For 17 yttrium-doped crystals, the change in volume per atom and distance to the site's neighbours given below were calculated with MACE-MPA-0 using MACE.

| crystal | crystal structure | defect | change in volume (%) | mean distance to neighbours (Å) |
|---|---|---|---|---|
| Zr2HfTiO8 | I-42m | Y-doped, cell of 24 atoms | 2.9 | 2.29 |
| BaTiO3 | P4mm | Y-doped, cell of 40 atoms | -0.6 | 2.80 |
| HfTaC2 | R-3m | Y-doped, cell of 28 atoms | 1.7 | 2.39 |
| MgSc2S4 | spinel | Y-doped, cell of 28 atoms | 1.6 | 2.72 |
| La4Bi3 | I-43d | Y-doped, cell of 28 atoms | -0.9 | 3.51 |
| ZrTaC2 | R-3m | Y-doped, cell of 28 atoms | 1.4 | 2.40 |
| Hf2Si3C5 | P3m1 | Y-doped, cell of 40 atoms | 1.0 | 2.31 |
| LaMg2TaO6 | R-3 | Y-doped, cell of 40 atoms | -1.3 | 2.32 |
| CaCuO2 | P4/mmm | Y-doped, cell of 32 atoms | 0.4 | 2.44 |
| BaSi2 | P6/mmm | Y-doped, cell of 36 atoms | -2.3 | 3.31 |
| SrHfP2 | R-3m | Y-doped, cell of 28 atoms | -1.7 | 2.90 |
| HfC | rock salt | Y-doped, cell of 32 atoms | 1.7 | 2.41 |
| ZrHfO4 | Pc | Y-doped, cell of 24 atoms | 2.6 | 2.30 |
| Cu2ZnSnSe4 | I-42m | Y-doped, cell of 32 atoms | 0.6 | 2.71 |
| ZrO2 | P4_2/nmc | Y-doped, cell of 24 atoms | 2.6 | 2.28 |
| CaH2 | Pnma | Y-doped, cell of 24 atoms | -0.6 | 2.30 |
| Cu2ZnSnS4 | I-4 | Y-doped, cell of 32 atoms | 1.0 | 2.59 |

Where the distance to the site's neighbours is larger, the change in volume per atom is usually smaller. Y-doped MgSc2S4 has a larger distance to the site's neighbours than Y-doped LaMg2TaO6 (2.72 Å against 2.32 Å), yet its change in volume per atom is larger, at 1.6 % against -1.3 %. A mean change in volume per atom of 2.4 % applies to the 4 crystals that contain zirconium, while the rest average 0.0 %.